## Single layers that contain iodine: band gap, ionisation energy and mean nearest-neighbour distance

This exercise uses 6 single layers that contain iodine. Their band gap, ionisation energy and mean nearest-neighbour distance come from calculations with r2SCAN+rVV10 in the unnamed code.

```
crystal      band gap (eV)  ionisation energy (eV)  mean nearest-neighbour distance (Å)
Cr2InFeI4O4            0.3                    5.39                               2.2595
NbI2O                  1.2                    5.54                               2.3351
GeSnI2Br2              1.9                    5.97                               2.9273
Y2GeI2                 0.4                    4.74                               2.9937
PbIBr                  2.8                    6.75                               3.1051
PbI2                   3.0                    6.62                               3.2376
```

Of all the crystals, PbIBr has the highest ionisation energy. It is 6.75 eV. At the other end stands Y2GeI2, with 4.74 eV. Sort the crystals by band gap. The ionisation energy then mostly grows as well. So a larger band gap tends to mean a higher ionisation energy. Compare Y2GeI2 and Cr2InFeI4O4. The band gap is larger for Y2GeI2, 0.4 eV against 0.3 eV. Still, the ionisation energy of Y2GeI2 is lower, 4.74 eV against 5.39 eV.